**Calculated band gap and effective hole mass of crystals that contain tin**

Listed below are 11 crystals that contain tin with their band gap and effective hole mass, as obtained from TPSS calculations in VASP. All structures had been relaxed with PBE before these calculations. Mean atomic masses are taken from the formulas, not from the calculations. Some of these crystals exist only on paper, and calculations of this kind do not show which of them can be made.

| crystal | structure | band gap (eV) | hole mass (mₑ) | mean atomic mass (u) |
|---|---|---|---|---|
| GeSnC14 | P-4m2 | 1.7 | 0.369 | 22.47 |
| SiGe2SnO8 | P-1 | 1.6 | 1.373 | 35.00 |
| SrTi2SnO6 | Amm2 | 1.9 | 1.525 | 39.81 |
| BaSrZrSnO6 | Pmm2 | 3.3 | 1.191 | 53.09 |
| BaSrZrSnO6 | Pmmm | 3.4 | 1.155 | 53.09 |
| Sr2HfSnO6 | P4/m | 3.4 | 1.134 | 56.84 |
| Hf6SiSnO16 | C2/m | 2.7 | 2.414 | 61.40 |
| Ba3ZrSnPbO9 | Amm2 | 0.9 | 1.232 | 64.87 |
| TiSnPb2O6 | Pmm2 | 2.0 | 0.601 | 67.70 |
| TiSnPb2O6 | P4/mmm | 2.3 | 0.519 | 67.70 |
| HfSnPb2O6 | Pmm2 | 2.4 | 0.659 | 80.76 |

A relation between mean atomic mass and effective hole mass cannot be made out from these values. Mean effective hole mass: 0.753 mₑ for the 4 crystals that contain lead, 1.309 mₑ for the rest. Across the table, the effective hole mass ranges from 0.369 mₑ for GeSnC14 to 2.414 mₑ for Hf6SiSnO16.